### Volume per atom and density for a set of crystals that contain platinum

This table collects calculated volume per atom and density for 9 crystals that contain platinum. The calculations were carried out in GPAW with PBE. It should be said that the mean atomic mass is taken from the formula and is not an output of the calculations.

| crystal | structure | volume per atom (Å³) | density (g/cm³) | mean atomic mass (u) |
|---|---|---|---|---|
| Pt4Bi7Sb | R3 | 26.066 | 12.6 | 197 |
| Sr2PtS2O2 | Imm2 | 19.217 | 5.8 | 67 |
| Ta2PtWSiGe3 | Pm | 16.219 | 12.6 | 123 |
| TiPt | CsCl type | 16.062 | 12.6 | 121 |
| PtP2 | Pa-3 | 15.919 | 8.9 | 86 |
| Pt2Si | P6_3/mmc | 15.224 | 15.2 | 139 |
| Ni3Pt5Si6Ge2 | Pm | 14.592 | 10.4 | 92 |
| V6PdPt | P4/mmm | 13.968 | 9.0 | 76 |
| Al4NiCu2Pt | Pmmm | 13.450 | 7.5 | 61 |

Broadly speaking, the mean atomic mass and the density rise together, though there are some exceptions. Pt4Bi7Sb and Pt2Si are a case where the tendency fails, since Pt4Bi7Sb has the higher mean atomic mass (197 u compared with 139 u) but a density that is lower (12.6 g/cm³ compared with 15.2 g/cm³). Although the atoms of Pt4Bi7Sb are heavier, it is the less dense of the two because they take up more room, with a volume per atom of 26.066 Å³ compared with 15.224 Å³ for Pt2Si. Density is the mean atomic mass divided by the volume per atom, so this fully accounts for the difference. The density is highest for Pt2Si, at 15.2 g/cm³, and lowest for Sr2PtS2O2, at 5.8 g/cm³.

It is worth bearing in mind that volumes from PBE tend to be slightly larger than measured, which makes the densities slightly too low.